The table below lists the work function, mean nearest-neighbour distance and in-plane Young's modulus of 7 single layers, all calculated with PBEsol in SIESTA.

| crystal | work function (eV) | mean nearest-neighbour distance (Å) | in-plane Young's modulus (N/m) |
|---|---|---|---|
| Si | 4.542 | 2.2621 | 68.8 |
| Ge | 4.698 | 2.3693 | 47.1 |
| ZrTe2 | 4.958 | 2.8945 | 44.8 |
| TiSeS | 5.613 | 2.4550 | 65.3 |
| WS2 | 5.690 | 2.4150 | 146.1 |
| VS2 | 5.932 | 2.3504 | 96.5 |
| AgF | 6.441 | 2.3785 | 10.8 |

The work function spans from 4.542 eV for Si up to 6.441 eV for AgF. Knowing the work function of a crystal here tells you little about its mean nearest-neighbour distance. Averaged over the 3 crystals that contain sulfur, the work function is 5.745 eV. For the remaining crystals it is 5.160 eV.